### Point defects in crystals that contain nickel and their calculated density of states near the Fermi level and distance to the site's neighbours

The table below lists the density of states near the Fermi level and distance to the site's neighbours of 7 point defects in crystals that contain nickel, as calculated with PBE in CP2K 2026.2.

```
crystal   crystal structure                                            defect  DOS within 0.4 eV of the Fermi level (states/eV per atom)  mean distance to neighbours (Å)
NiRu                   R-3m  25% Pt, −0.8% biaxial strain in the (0001) plane                                                       1.38                             2.61
AlNi                   R-3m                                            25% Co                                                       0.67                             2.61
NiAsSe                P2_13                         N-doped, cell of 24 atoms                                                       0.51                             2.18
Al3Ni5                 Cmmm     10% Cu, −2% biaxial strain in the (001) plane                                                       0.50                             2.58
Ta3NiSi4                 Pm                                            25% As                                                       0.48                             2.66
Al3Ni                  Cmmm                                            25% Pd                                                       0.40                             2.78
Ni3PtSi4                 R3                                          6.25% Al                                                       0.39                             2.69
```

In most cases, the crystals whose distance to the site's neighbours is larger are those whose density of states near the Fermi level is lower. One exception is NiRu with 25% Pt. Its distance to the site's neighbours of 2.61 Å exceeds the 2.18 Å of N-doped NiAsSe, while its density of states near the Fermi level, at 1.38 states/eV per atom, is higher than that of N-doped NiAsSe, at 0.51 states/eV per atom. The distance to the site's neighbours ranges from 2.18 Å for N-doped NiAsSe to 2.78 Å for Al3Ni with 25% Pd.